Computed band gaps: crystals that contain hydrogen

For this exercise we took 10 crystals that contain hydrogen and calculated their band gaps with GLLB-SC, using GPAW 26.7.0. The results are in the table. As a first step, done beforehand, the crystal structures had been relaxed with PBE. The mean atomic mass in the table was not a result of the calculations. It followed directly from the chemical formula.

| crystal | mean atomic mass (u) | band gap (eV) |
|---|---|---|
| NaHO (Cmcm) | 13 | 6.847 |
| Na3HF2 (C2/m) | 18 | 8.514 |
| LiCuH2 (I-42d) | 18 | 3.479 |
| CaMgHN (I4_1md) | 20 | 3.769 |
| KH (rock salt) | 20 | 7.729 |
| Ca2HN (P-3m1) | 24 | 4.004 |
| CaHCl (P6_3/mmc) | 26 | 6.988 |
| SrH2 (fluorite) | 30 | 3.322 |
| Na2SbH2Cl (Pm) | 34 | 1.508 |
| BaTiH2Se2 (Pmm2) | 58 | 1.174 |

Of all the crystals, Na3HF2 had the largest band gap (8.514 eV), while BaTiH2Se2 had the smallest (1.174 eV). The mean atomic mass and the band gap tended to move in opposite directions. Crystals whose mean atomic mass was higher mostly had a band gap that was smaller. The trend breaks for CaHCl and LiCuH2. Although the mean atomic mass of CaHCl is higher (26 u, compared with 18 u for LiCuH2), the band gap of CaHCl is larger (6.988 eV, compared with 3.479 eV).